**Table of maximum zone-centre phonon frequency without LO shift and band gap: crystals that contain yttrium**

Below are maximum zone-centre phonon frequency without LO shift and band gap of 13 crystals that contain yttrium, all computed with PBE in CP2K 2026.2.

```
crystal      structure  max. phonon at Γ, no LO shift (cm⁻¹)  band gap (eV)
YNi2Ge2         I4/mmm                                   253           0.00
YInPd     half-Heusler                                   148           0.00
YSc            WC type                                   187           0.00
YS           rock salt                                   282           0.00
YSb          rock salt                                   158           0.00
YPS4               I-4                                   527           1.72
YAlS3             R-3c                                   380           1.42
LaYAl2O6           R32                                   730           4.65
YGa2InN4         P-42m                                   626           0.79
YAl2N3            P3m1                                   759           2.13
YCuO2             R-3m                                   651           2.54
YClO            P4/nmm                                   494           5.23
LaYGa2O6         P-3m1                                   710           2.41
```

The highest maximum zone-centre phonon frequency without LO shift belongs to YAl2N3 (759 cm⁻¹), the lowest to YInPd (148 cm⁻¹). A higher maximum zone-centre phonon frequency without LO shift tends to go with a larger band gap. YAl2N3 and YClO break the pattern. The maximum zone-centre phonon frequency without LO shift of YAl2N3 is higher (759 cm⁻¹ against 494 cm⁻¹), but its band gap is smaller (2.13 eV against 5.23 eV). The 4 entries that contain oxygen average 646 cm⁻¹ in maximum zone-centre phonon frequency without LO shift, against 369 cm⁻¹ for all other entries. With PBE, calculated band gaps tend to be smaller than measured ones.